This table holds 8 elemental crystals. The effective electron mass, mean nearest-neighbour distance and transverse speed of sound shown for each were calculated with r2SCAN in GPAW.

```
crystal	electron mass (mₑ)	mean nearest-neighbour distance (Å)	transverse speed of sound (km/s)
Te (P3_221)	0.092	2.83	1.41
Te (P3_121)	0.096	2.82	1.42
Si (diamond)	0.266	2.36	5.44
Si (P6_3/mmc)	0.272	2.35	5.41
C (P6_3/mmc)	0.369	1.54	12.52
Si (I4/mmm)	0.370	2.35	4.81
C (I4/mmm)	0.385	1.52	11.51
C (Ia-3)	0.411	1.45	12.28
```

- As a rule, where the transverse speed of sound is higher, the mean nearest-neighbour distance is smaller.
- There are exceptions, such as Si (diamond) and Si (I4/mmm): Si (diamond) has the higher transverse speed of sound (5.44 km/s against 4.81 km/s), yet its mean nearest-neighbour distance is larger (2.36 Å against 2.35 Å).
- The transverse speed of sound ranges from 1.41 km/s for Te (P3_221) up to 12.52 km/s for C (P6_3/mmc).